## Degree of spin polarisation near the Fermi level and net spin moment per atom in crystals of four elements

With AM05 in VASP, we calculate the degree of spin polarisation near the Fermi level and net spin moment per atom of 13 crystals of four elements and list them below. Before these calculations, we relax the crystal structures with PBEsol.

| crystal | degree of spin polarisation (%) | net moment per atom (μB) |
|---|---|---|
| CaY2CrO6 (R-3) | 100 | 0.2 |
| BaTiCuH6 (F-43m) | 87 | 0.1 |
| LaFe2PbO6 (R32) | 52 | 0.6 |
| Cd2Co3Ni3N2 (Pmmm) | 32 | 0.3 |
| CrWCN (I-4m2) | 21 | 0.5 |
| La2ZrCoO6 (P4/mmm) | 21 | 0.0 |
| La2HfCoO6 (P4/mmm) | 20 | 0.0 |
| ZrNbVN3 (Imm2) | 17 | 0.1 |
| Ba2NiMoSe6 (Fm-3m) | 16 | 0.1 |
| V2SnPbO6 (Fm-3m) | 9 | 0.1 |
| Nb2CrCN2 (Immm) | 6 | 0.3 |
| VWCN (I-4m2) | 4 | 0.0 |
| Fe2SnPbO6 (Fm-3m) | 2 | 0.7 |

The degree of spin polarisation near the Fermi level ranges from 2 % for Fe2SnPbO6 to 100 % for CaY2CrO6. The degree of spin polarisation near the Fermi level does not follow the net spin moment per atom in any clear way across these crystals.